Using CP2K at the PBE level, we obtained the longitudinal speed of sound, effective hole mass and elastic constant C11 of 9 crystals of space group R-3m, as listed below.

| crystal | longitudinal speed of sound (km/s) | hole mass (mₑ) | C11 (GPa) |
|---|---|---|---|
| SrPbF4 | 4.2 | 4.814 | 100.18 |
| Li5BrCl4 | 5.0 | 0.884 | 60.48 |
| ZnGeN2 | 6.4 | 0.639 | 390.03 |
| LiGaS2 | 5.6 | 0.596 | 135.35 |
| NaYS2 | 5.2 | 0.575 | 107.08 |
| KYS2 | 5.2 | 0.565 | 92.12 |
| AlAuO2 | 5.4 | 0.458 | 289.43 |
| ScInN2 | 7.0 | 0.418 | 356.49 |
| Li6BiSb | 3.9 | 0.209 | 78.72 |

Crystals with a higher elastic constant C11 tend to have a higher longitudinal speed of sound as well. Exceptions do occur. SrPbF4 has a higher elastic constant C11 than Li5BrCl4 (100.18 GPa against 60.48 GPa), yet its longitudinal speed of sound is lower (4.2 km/s against 5.0 km/s). The elastic constant C11 ranges from 60.48 GPa for Li5BrCl4 to 390.03 GPa for ZnGeN2.